## Films that contain indium: ionisation energy, band gap and surface energy

This table gives calculated values of the ionisation energy, band gap and surface energy for 11 films that contain indium, with every calculation done in VASP 6.6.1 at the PBE level.

| crystal | crystal structure | film | ionisation energy (eV) | band gap (eV) | surface energy (J/m²) |
|---|---|---|---|---|---|
| Sc2InN3(10-10) | P-3m1 | 8.4 Å | 3.726 | 0.245 | 2.605 |
| YInB2N4(010) | Cm | 4.3 Å | 4.149 | 0.634 | 1.079 |
| InSb(10-10) | wurtzite | 12.1 Å | 4.554 | 0.478 | 0.300 |
| Al2InSb3(010) | Imm2 | 20.2 Å | 4.687 | 0.642 | 0.534 |
| AlInSbAs(11-20) | P3m1 | 19.7 Å | 4.785 | 0.407 | 0.426 |
| GaInAsP(010) | Pmc2_1 | 14.3 Å | 4.825 | 0.724 | 0.472 |
| In3AsPN(010) | Cm | 6.1 Å | 5.048 | 0.701 | 0.593 |
| InAlN2(010) | Pmc2_1 | 11.6 Å | 5.074 | 0.894 | 1.447 |
| Al2Ga2InAs2P3(010) | Cm | 8.0 Å | 5.319 | 1.281 | 0.648 |
| LiInSe2(010) | Pna2_1 | 8.6 Å | 6.016 | 1.857 | 0.335 |
| ScInS3(10-10) | P6_3/mmc | 3.6 Å | 6.231 | 0.732 | 0.354 |

The band gap ranges from 0.245 eV for Sc2InN3(10-10), which has the smallest band gap, up to 1.857 eV for LiInSe2(010), which has the largest band gap. The band gap and the ionisation energy appear to be linked, since a larger band gap generally comes with a higher ionisation energy in this set. When YInB2N4(010) and AlInSbAs(11-20) are compared, the tendency is reversed: YInB2N4(010) has the larger band gap, 0.634 eV against 0.407 eV, yet its ionisation energy is lower, 4.149 eV against 4.785 eV. The crystals GaInAsP(010) and ScInS3(10-10) show that a similar band gap does not mean a similar ionisation energy, since their band gap values are 0.724 eV and 0.732 eV but their ionisation energy values are 4.825 eV and 6.231 eV.